# Longitudinal speed of sound, elastic constant C11 and mean nearest-neighbour distance for crystals of three elements

The following table gives longitudinal speed of sound, elastic constant C11 and mean nearest-neighbour distance for 12 crystals of three elements. These are calculated values, obtained with UPET at the PET-OMat-S level.

| crystal | longitudinal speed of sound (km/s) | C11 (GPa) | mean nearest-neighbour distance (Å) |
|---|---|---|---|
| Zr2TaN3 (P-3m1) | 6.591 | 411.20 | 2.249 |
| GaAlN2 (P-4m2) | 8.494 | 367.46 | 1.922 |
| TiSi2C3 (P3m1) | 9.354 | 362.52 | 1.922 |
| Pt4SiGe (P4/mmm) | 4.161 | 253.87 | 2.497 |
| Ga3CoCu (P3m1) | 4.996 | 183.16 | 2.443 |
| ThAl8Cu4 (I4/mmm) | 5.479 | 180.89 | 2.648 |
| ThCoSn (P-62m) | 4.023 | 159.46 | 2.849 |
| Mg3FeS8 (R-3) | 6.760 | 138.28 | 2.242 |
| ZnIn3Pt2 (R3m) | 3.247 | 111.77 | 2.717 |
| CuAuSb2 (P-3m1) | 3.278 | 101.83 | 2.739 |
| Ga7Sb6P (R3m) | 4.061 | 89.60 | 2.620 |
| AlGa2Bi3 (P6_3mc) | 3.093 | 63.34 | 2.797 |

On the whole, crystals with a higher longitudinal speed of sound have a smaller mean nearest-neighbour distance. This does not hold for every pair. ThAl8Cu4 has the higher longitudinal speed of sound (5.479 km/s against 4.161 km/s for Pt4SiGe), yet its mean nearest-neighbour distance is larger: 2.648 Å against 2.497 Å.